Calculated band gap and lattice parameter a for crystals with the zinc-blende structure that contain silicon

The band gap and lattice parameter a shown for these 6 crystals with the zinc-blende structure that contain silicon come from LDA calculations run in Quantum ESPRESSO. The column of mean atomic mass is taken from the formula of each crystal.

```
crystal  mean atomic mass (u)  band gap (eV)  a (Å)
SiC                      20.0            1.3  4.325
SiGe                     50.4            0.4  5.496
RuSi                     64.6            0.3  5.220
InSi                     71.5            0.0  5.946
GaSi                     48.9            0.0  5.526
TiSi                     38.0            0.0  5.661
```

The lattice parameter a ranges from 4.325 Å for SiC to 5.946 Å for InSi. As a rule, the lattice parameter a is smaller where the band gap is larger, with some exceptions. SiGe has a larger band gap than RuSi (0.4 eV against 0.3 eV). Its lattice parameter a, at 5.496 Å, is nevertheless larger than the 5.220 Å of RuSi.